## Computed product of resistivity and mean free path, volume per atom and elastic constant C44 of crystals that contain titanium

This entry collects product of resistivity and mean free path, volume per atom and elastic constant C44 of 9 crystals that contain titanium, each obtained with PBEsol in VASP 6.6.1.

| crystal | structure | resistivity × mean free path (×10⁻¹⁶ Ω m²) | volume per atom (Å³) | C44 (GPa) |
|---|---|---|---|---|
| TiNb | CsCl type | 3.88 | 16.70 | 4 |
| Ti3Ru2Mo | P4/mmm | 9.09 | 14.51 | 79 |
| TiCu4Ag | F-43m | 10.20 | 12.98 | 78 |
| TiTaSi2 | P4/mmm | 11.52 | 16.34 | 17 |
| TiNbC2 | P-3m1 | 11.72 | 11.07 | 131 |
| Ti2AlW | P4/mmm | 12.11 | 15.76 | 89 |
| TiTa3Ru2 | P4/mmm | 14.45 | 15.85 | 98 |
| TiAlIr | I4mm | 14.78 | 14.68 | 113 |
| TiNbN | P3m1 | 29.03 | 12.71 | 93 |

Where the product of resistivity and mean free path is larger, the elastic constant C44 is mostly higher too. The tendency does not hold for TiNbN and TiNbC2. With a larger product of resistivity and mean free path (29.03 ×10⁻¹⁶ Ω m² against 11.72 ×10⁻¹⁶ Ω m²), TiNbN still has a lower elastic constant C44 (93 GPa against 131 GPa). Another counterexample comes from TiTaSi2, whose product of resistivity and mean free path (11.52 ×10⁻¹⁶ Ω m²) is larger than that of Ti3Ru2Mo (9.09 ×10⁻¹⁶ Ω m²). Its elastic constant C44, however, is lower, at 17 GPa versus 79 GPa for Ti3Ru2Mo. TiTaSi2 and TiNbC2 nearly match in product of resistivity and mean free path, at 11.52 ×10⁻¹⁶ Ω m² and 11.72 ×10⁻¹⁶ Ω m², while their elastic constants C44 of 17 GPa and 131 GPa are well apart. Among these crystals, the highest elastic constant C44 belongs to TiNbC2 and the lowest elastic constant C44 to TiNb.